**Work function and density of states near the Fermi level computed for films that contain selenium**

The table below lists the work function and density of states near the Fermi level of 7 films that contain selenium, all calculated with PBE in SIESTA 5.4.2. The structures were not relaxed with the same method. That step had been done with PBEsol beforehand.

```
crystal         crystal structure    film  work function (eV)  DOS within 0.2 eV of the Fermi level (states/eV per atom)
PdSe2(100)                   Pa-3   9.3 Å                4.83                                                        0.4
CuSe2(010)                   Pnnm   9.2 Å                5.00                                                        0.5
Ni6SiSe2(100)                I4mm   3.5 Å                4.43                                                        1.1
LaSe(110)               rock salt   4.3 Å                2.15                                                        1.2
TiSe(001)                    Pnma  12.3 Å                3.82                                                        1.1
ZrHfSe4(11-20)               R-3m   9.9 Å                4.80                                                        0.2
TlCu2Se2(100)              I4/mmm   3.8 Å                4.88                                                        0.4
```

As a rough guide, the crystals whose work function is larger are mostly the ones whose density of states near the Fermi level is lower. The tendency does not hold for CuSe2(010) and ZrHfSe4(11-20). Although CuSe2(010) has a larger work function (5.00 eV against 4.80 eV), its density of states near the Fermi level (0.5 states/eV per atom) is higher than that of ZrHfSe4(11-20) (0.2 states/eV per atom). CuSe2(010) has the largest work function in the table, at 5.00 eV. The smallest work function belongs to LaSe(110), at 2.15 eV.